Distance to the site's neighbours and change in volume per atom of point defects in crystals that contain lead

Each of the 8 point defects in crystals that contain lead in the table was calculated with LDA in CP2K, and the table gives the resulting distance to the site's neighbours and change in volume per atom.

```
crystal      crystal structure                      defect  mean distance to neighbours (Å)  change in volume (%)
NaPb3               Cu3Au type                    4.17% In                             3.32                  -0.6
SnPb3S4                   Cmmm  Al-doped, cell of 32 atoms                             2.57                  -0.5
SnPb4Se5                I4/mmm                      25% In                             2.95                  -2.0
Si3Ge6SnPb2               P31m  In-doped, cell of 36 atoms                             2.55                  -0.5
Pb2SeS                  P4/mmm                       25% I                             3.14                   5.4
RbPb2I5                 I4/mcm                      10% Se                             3.03                  -1.3
Pb4TeS3                   Amm2  Br-doped, cell of 32 atoms                             3.11                  -0.6
Ni3Pb2Se2                 R-3m                    12.5% Ga                             2.67                  -1.8
```

Within this set, there is no evident tendency linking distance to the site's neighbours with change in volume per atom. With distances to the site's neighbours of 3.14 Å and 3.11 Å, Pb2SeS with 25% I and Br-doped Pb4TeS3 are almost alike in this respect, but the change in volume per atom is 5.4 % for Pb2SeS with 25% I and -0.6 % for Br-doped Pb4TeS3.